Minimum direct gap, ionisation energy and electron affinity in films that contain germanium

Calculated with HSE06 in VASP 6.6.1: minimum direct gap, ionisation energy and electron affinity of 17 films that contain germanium. The crystal structures were relaxed beforehand with PBE.

| crystal | crystal structure | film | minimum direct gap (eV) | ionisation energy (eV) | electron affinity (eV) |
|---|---|---|---|---|---|
| GeO2(100) | rutile | 8.9 Å | 3.7 | 9.798 | 6.097 |
| TiGe2O6(001) | C2 | 17.6 Å | 5.7 | 9.358 | 3.663 |
| In2Ge2O7(110) | C2/m | 10.6 Å | 3.3 | 8.619 | 5.459 |
| Si2GeO6(001) | – | 8 Å, Ge at the surface | 2.9 | 7.587 | 4.724 |
| Ge3Br(0001) | – | 10 Å, H-capped, Br at the surface | 0.6 | 5.818 | 5.214 |
| SiGe3(11-20) | P3m1 | 6.0 Å, H-capped | 3.0 | 5.471 | 2.854 |
| SiGe3Sn2(010) | Cm | 4.3 Å, H-capped | 2.7 | 5.404 | 2.976 |
| Mg2GeSe3(11-20) | P-3m1 | 7.9 Å | 1.9 | 5.325 | 3.415 |
| GeSn2Te2Se(11-20) | P3m1 | 4.3 Å | 1.5 | 5.117 | 3.729 |
| SiGe(11-20) | R-3m | 7.9 Å, H-capped | 1.8 | 5.039 | 3.236 |
| Si3Ge2Sn(100) | Imm2 | 6.1 Å, H-capped | 1.8 | 5.024 | 3.231 |
| SiGeSn(010) | Cm | 8.4 Å, H-capped | 1.8 | 5.019 | 3.250 |
| Sc2GeTe3Se(010) | Imm2 | 8.8 Å | 1.3 | 4.958 | 3.729 |
| GeSn(010) | Imm2 | 7.2 Å, H-capped | 0.7 | 4.898 | 4.225 |
| Ge2Sb2Te5(010) | Cm | 6.1 Å | 1.0 | 4.821 | 3.839 |
| Ge3H(0001) | – | 10 Å, H-capped, H at the surface | 0.8 | 4.729 | 3.974 |
| SiGe2Sn(100) | C2/m | 20.5 Å, H-capped | 0.7 | 4.640 | 3.963 |

The table shows a tendency: a higher ionisation energy goes mostly with a larger minimum direct gap. Against the trend, Ge3Br(0001) has a higher ionisation energy than SiGeSn(010), 5.818 eV against 5.019 eV, and a minimum direct gap that is smaller, 0.6 eV against 1.8 eV. Of all entries, TiGe2O6(001) shows the largest minimum direct gap (5.7 eV) and Ge3Br(0001) the smallest (0.6 eV). Split the table into the 4 crystals that contain oxygen and the rest. The mean minimum direct gap is 3.9 eV in the first group and 1.5 eV in the second.